For 11 crystals that contain germanium we calculated the volumes per atom with optB88-vdW in CP2K 2026.2, and the results are gathered in the table below. While the other values are calculated, the mean atomic mass is read off from the composition given by the formula.

```
crystal     structure  volume per atom (Å³)  mean atomic mass (u)
TiNbSi2Ge2         C2                  15.8                  57.0
Si2Ge9Sn           Cm                  24.5                  69.0
ZnGeSn2O4        P4mm                  17.9                  54.9
TiSiGe           Fdd2                  15.5                  49.5
Ge2SnSb2S6        R3m                  24.5                  63.6
Ti3GeO8          P3m1                  23.9                  28.7
SrCd2Ge2       I4/mmm                  25.3                  91.5
SnGeSiC          P3m1                  19.3                  57.9
SiGe            P-6m2                  22.1                  50.4
GeSe        rock salt                  23.5                  75.8
Zn2SiGeSb4        I-4                  29.5                  89.8
```

The mean atomic mass and the volume per atom broadly move together here, with a higher mean atomic mass typically paired with a larger volume per atom. TiNbSi2Ge2 and Ti3GeO8 break the pattern: TiNbSi2Ge2 has the higher mean atomic mass of the two (57.0 u versus 28.7 u), and still its volume per atom (15.8 Å³) is smaller than that of Ti3GeO8 (23.9 Å³). If we separate out the 3 crystals that contain titanium, their mean volume per atom is 18.4 Å³, against 23.3 Å³ for the remainder of the table. The volume per atom ranges from 15.5 Å³ for TiSiGe up to 29.5 Å³ for Zn2SiGeSb4. A similar mean atomic mass does not guarantee a similar volume per atom, as TiSiGe and SiGe show. Their mean atomic mass values are 49.5 u and 50.4 u, but their volume per atom values are 15.5 Å³ and 22.1 Å³.